The following 10 crystals of space group Cm were calculated with PET-OMAD-S, using UPET 0.3.1. For each crystal the table shows the longitudinal speed of sound and shear modulus.

```
crystal	longitudinal speed of sound (km/s)	shear modulus (GPa)
ZnCd3TeSe2S	3.70	17
In4SbAs2P	3.90	24
Al3Ga3InSb7	4.05	26
Li2Ga2SeS3	4.35	17
Mg2TeS	4.40	14
Al4Ga2Sb3As3	4.65	31
AlGaSeS2	5.21	31
GaInN2	6.10	71
Si8Ge3C	6.54	40
AlGa3In2N6	6.65	80
```

Of all the crystals listed, AlGa3In2N6 has the highest longitudinal speed of sound, at 6.65 km/s. The lowest value belongs to ZnCd3TeSe2S, at 3.70 km/s. Crystals with a higher shear modulus mostly have a higher longitudinal speed of sound as well, though this is a tendency and not a strict rule.

The trend does not hold for In4SbAs2P and Mg2TeS. The shear modulus is 24 GPa for In4SbAs2P and 14 GPa for Mg2TeS, while the longitudinal speed of sound is 3.90 km/s and 4.40 km/s respectively, so the longitudinal speed of sound of In4SbAs2P is lower. The 3 crystals that contain antimony have a mean longitudinal speed of sound of 4.20 km/s, compared with 5.28 km/s for the others.